This table collects PBEsol results for the Fermi velocity, volume per atom and maximum atomic spin moment of 7 crystals of space group P4/mmm that contain palladium. I performed the calculations with Quantum ESPRESSO.

```
crystal	mean Fermi velocity (×10⁵ m/s)	volume per atom (Å³)	max. spin moment of an atom (μB)
FePd3	4.61	13.9	3.096
Mn2FePd	2.72	12.5	3.030
Fe2PdPt	4.31	13.3	2.914
FeCo2Pd	3.53	11.8	2.816
CoPd	3.33	12.7	1.942
Co3Pd	3.09	11.6	1.843
Ni3Pd	2.43	11.5	0.754
```

Of all entries, FePd3 has the largest maximum atomic spin moment (3.096 μB) and Ni3Pd the smallest (0.754 μB). As a rule, though not without exceptions, the crystals with a larger maximum atomic spin moment are also those whose volume per atom is larger. Compare Mn2FePd and Fe2PdPt. The maximum atomic spin moment of Mn2FePd is larger (3.030 μB against 2.914 μB), but its volume per atom is smaller (12.5 Å³ against 13.3 Å³), contrary to the tendency. The mean maximum atomic spin moment is 2.964 μB for the 4 crystals that contain iron and 1.513 μB for those that do not.